## Crystals that contain sulfur, with formation energy and maximum atomic spin moment

Listed: formation energy and maximum atomic spin moment of 13 crystals that contain sulfur, computed with PBE in GPAW. The mean atomic mass is not a calculated result. It follows from the formula.

\begin{tabular}{lrrr}
\hline
crystal & mean atomic mass (u) & formation energy (eV/atom) & max. spin moment of an atom (μB) \\
\hline
CrAuS2 (R-3m) & 78.3 & -0.52 & 2.700 \\
CrAgWS4 (P2/m) & 67.4 & -0.45 & 2.148 \\
VIn2CS (P-6m2) & 64.9 & 0.20 & 0.793 \\
YFeAsS (P4/nmm) & 62.9 & -0.92 & 1.838 \\
MnCdS2 (C2/m) & 57.9 & -0.47 & 4.136 \\
Fe2SeS (C222) & 55.7 & -0.19 & 2.571 \\
MnAgAsS3 (Cc) & 55.7 & -0.25 & 4.112 \\
MnAsS (Pnma) & 54.0 & -0.27 & 3.620 \\
Fe3Ru3S8 (R-3m) & 51.9 & -0.31 & 1.952 \\
ScMn2CuS4 (P4/mmm) & 43.3 & -0.53 & 1.295 \\
Cr4AlAgS8 (F-43m) & 42.8 & -0.75 & 2.744 \\
Mn3Co3S8 (R-3m) & 42.7 & -0.53 & 2.783 \\
NaVS2 (R3m) & 34.5 & -1.02 & 1.791 \\
\hline
\end{tabular}

The maximum atomic spin moment ranges from 0.793 μB for VIn2CS to 4.136 μB for MnCdS2. No consistent trend links the maximum atomic spin moment to the formation energy across these crystals. The 5 crystals that contain manganese have a mean maximum atomic spin moment of 3.189 μB, the others a mean of 2.067 μB.